# Density and volume per atom of crystals that contain silver

The density and volume per atom given here for 10 crystals that contain silver came from PBE calculations run in VASP 6.6.1. Mean atomic masses were taken from the formulas, not from the calculations.

```
crystal	density (g/cm³)	mean atomic mass (u)	volume per atom (Å³)
AgAu2 (Immm)	15.54	167.27	17.88
AgBi2 (cubic Laves)	9.02	175.28	32.26
Ag2Sn (antifluorite)	7.90	111.48	23.42
InAgO2 (R-3m)	6.88	63.67	15.36
Ag3BiAs (Pm-3m)	6.59	121.50	30.60
Ag4Cl (Im-3m)	6.56	93.39	23.64
Ag2IBr (R-3m)	6.48	105.64	27.07
SrAg2B2 (P-3m1)	6.01	65.00	17.97
Ag2GeSe4C (I222)	5.68	77.03	22.52
RbCo3Ag (Pm-3m)	5.00	74.03	24.56
```

A higher density tended to go with a higher mean atomic mass in this table. An example that did not follow was InAgO2 against Ag2IBr. The density was 6.88 g/cm³ for InAgO2 and 6.48 g/cm³ for Ag2IBr, yet the mean atomic mass of InAgO2 (63.67 u) was lower than that of Ag2IBr (105.64 u).

Compared with InAgO2, Ag2IBr has heavier atoms yet a lower density. Each atom of Ag2IBr occupies 27.07 Å³ on average, against 15.36 Å³ in InAgO2, and this difference accounts for the result. Of all entries, AgAu2 had the highest density, at 15.54 g/cm³, and RbCo3Ag the lowest, at 5.00 g/cm³. PBE usually gives volumes slightly larger than measured, and so densities slightly too low.